Computed minimum optical phonon frequency, density and elastic constant C12 across crystals that contain tin

This page gives calculated minimum optical phonon frequency, density and elastic constant C12 for 9 crystals that contain tin. The calculations were done in UPET 0.3.1 at the PET-OMAD-S+D3(BJ) level.

```
crystal	structure	min. optical phonon at Γ (cm⁻¹)	density (g/cm³)	C12 (GPa)
Cs2Sn2Br3Cl3	P4mm	17	4.10	6.3
MgSnN2	R3m	120	5.17	92.9
Mg2SiSnN4	I-4	218	4.35	104.7
Si7SnC8	R3m	73	3.95	105.1
Si4SnC5	R3m	97	4.32	108.7
SiSnC2	P6_3mc	76	5.53	108.8
Si5SnC6	P31m	190	4.19	109.7
Sn3N4	P6_3/m	-271	6.00	110.3
Si5SnC6	P3m1	85	4.16	113.1
```

We see no clear connection between the elastic constant C12 and the density here. With an elastic constant C12 of 109.7 GPa for Si5SnC6 (P31m) and 110.3 GPa for Sn3N4, the two are almost equal there, yet the density is 4.19 g/cm³ against 6.00 g/cm³. Si5SnC6 (P3m1) comes out with the highest elastic constant C12, at 113.1 GPa, while Cs2Sn2Br3Cl3 has the lowest elastic constant C12, at 6.3 GPa. If you see a negative frequency in the phonon table, that is an imaginary mode, and it means the structure is not stable in the form given here.